The table lists electron affinity and minimum direct gap for 12 films that contain yttrium, calculated with PBEsol in the unnamed plane-wave code.

| crystal | crystal structure | film | electron affinity (eV) | minimum direct gap (eV) |
|---|---|---|---|---|
| LaY3O6(11-20) | P3m1 | 3.7 Å | 1.6 | 3.0 |
| Y2O3(0001) | P-3m1 | 17.4 Å | 2.1 | 4.3 |
| Y10S2O13(100) | – | 11 Å, S at the surface | 3.2 | 2.2 |
| Y2GaInN4(11-20) | R-3m | 6.7 Å | 3.0 | 0.6 |
| La3YO6(11-20) | P3m1 | 7.7 Å | 1.2 | 2.9 |
| Y2Si2O7(110) | C2/m | 5.4 Å | 2.4 | 3.8 |
| YSc4InN6(110) | – | 9 Å, In at the surface | 3.8 | 0.4 |
| KYF4(11-20) | R-3m | 6.0 Å | 1.9 | 6.4 |
| YScN2(010) | C2/m | 6.6 Å | 2.2 | 1.1 |
| YAlInN3(11-20) | P3m1 | 9.7 Å | 3.3 | 0.5 |
| YSc4AlN6(110) | – | 9 Å, Al at the surface | 3.9 | 0.2 |
| YSc2N3(110) | I4/mmm | 4.6 Å | 2.7 | 0.3 |

- Where the electron affinity is larger, the minimum direct gap is usually smaller.
- This does not hold for Y2O3(0001) and La3YO6(11-20). Although Y2O3(0001) has the larger electron affinity (2.1 eV against 1.2 eV), its minimum direct gap of 4.3 eV is larger than the 2.9 eV of La3YO6(11-20).
- Of all entries, KYF4(11-20) has the largest minimum direct gap, at 6.4 eV, and YSc4AlN6(110) the smallest, at 0.2 eV.